UPET 0.3.1 calculations at the PET-OMat-S level supplied the surface energy and mean nearest-neighbour distance of the 10 films that contain aluminium collected here.

```
crystal          crystal structure    film  surface energy (J/m²)  mean nearest-neighbour distance (Å)
AlGa3PN3(010)                   Cm   8.3 Å                  0.757                               1.9613
AlN(11-20)                P6_3/mmc  13.2 Å                  2.001                               1.8986
TaAlCo2(110)                P4/mmm   9.8 Å                  2.249                               2.5099
Al3Ni2Pt(010)                 Cmmm  12.3 Å                  1.542                               2.5177
VAlFe2(110)                Heusler   4.0 Å                  2.575                               2.3714
AlGaBAs3(11-20)               P3m1   3.8 Å                  0.389                               2.2167
Li9Al4(001)                    P-1  15.4 Å                  0.662                               2.7006
GaAlN2(100)                  P-4m2  14.1 Å                  1.983                               1.9005
TiAl2(010)                    Cmmm  12.1 Å                  1.535                               2.7248
AlCo2Cu2(110)                 Imm2   8.3 Å                  1.539                               2.4501
```

At the top stands TiAl2(010), whose mean nearest-neighbour distance of 2.7248 Å is the largest in the table. At the other end lies AlN(11-20), at 1.8986 Å. In this table, mean nearest-neighbour distance and surface energy show no clear relation.